## Calculated volume per atom, density and formation energy of crystals that contain oxygen

We calculate the volume per atom, density and formation energy of 16 crystals that contain oxygen with PBEsol, using CP2K, and collect the results in the table below. The column for mean atomic mass comes from the formula alone.

| crystal | structure | volume per atom (Å³) | density (g/cm³) | mean atomic mass (u) | formation energy (eV/atom) |
|---|---|---|---|---|---|
| Nb2B2S7O | Cm | 16.32 | 3.80 | 37.32 | -0.83 |
| Ba3ZnO | Pm-3m | 32.53 | 5.04 | 98.67 | -1.04 |
| SiGeN2O | Cm | 12.98 | 3.70 | 28.95 | -1.12 |
| Ca3GaO | Pm-3m | 21.69 | 3.15 | 41.19 | -1.41 |
| Zr2Hf3SnO2 | C2 | 17.60 | 10.25 | 108.58 | -1.42 |
| Hf2TiP2O | I4/mmm | 15.34 | 8.71 | 80.47 | -1.54 |
| K3TaO8 | I-42m | 15.04 | 3.92 | 35.52 | -1.55 |
| BaSn2PbO6 | Fm-3m | 14.44 | 7.80 | 67.79 | -1.73 |
| Sr2TiPbO6 | I4/m | 13.38 | 6.53 | 52.63 | -2.48 |
| Nb2O5 | I4/mmm | 19.05 | 3.31 | 37.97 | -2.50 |
| K2TaVO6 | P4/mmm | 11.79 | 5.72 | 40.61 | -2.50 |
| Ba2NbSnO6 | P4/mmm | 14.78 | 6.54 | 58.23 | -2.55 |
| BaSiO3 | cubic perovskite | 11.12 | 6.37 | 42.68 | -2.61 |
| Hf2SiGeO8 | P2/m | 10.59 | 7.65 | 48.81 | -2.83 |
| BaSr2Ti3O9 | P3m1 | 12.21 | 5.44 | 40.01 | -3.24 |
| Sr2HfTiO6 | Pmm2 | 12.92 | 6.40 | 49.76 | -3.39 |

Nb2B2S7O shows the highest formation energy in the table, at -0.83 eV/atom, while Sr2HfTiO6 has the lowest, at -3.39 eV/atom. Most crystals that have a larger volume per atom also show a higher formation energy.

One departure is seen for Nb2O5, whose volume per atom of 19.05 Å³ is larger than the 12.98 Å³ of SiGeN2O, while its formation energy of -2.50 eV/atom is lower than the -1.12 eV/atom of SiGeN2O. With 12.98 Å³ and 12.92 Å³, SiGeN2O and Sr2HfTiO6 hardly differ in volume per atom. Their formation energies, -1.12 eV/atom and -3.39 eV/atom, differ clearly. On average, the formation energy comes to -3.04 eV/atom for the 3 crystals that contain strontium and to -1.82 eV/atom for the rest.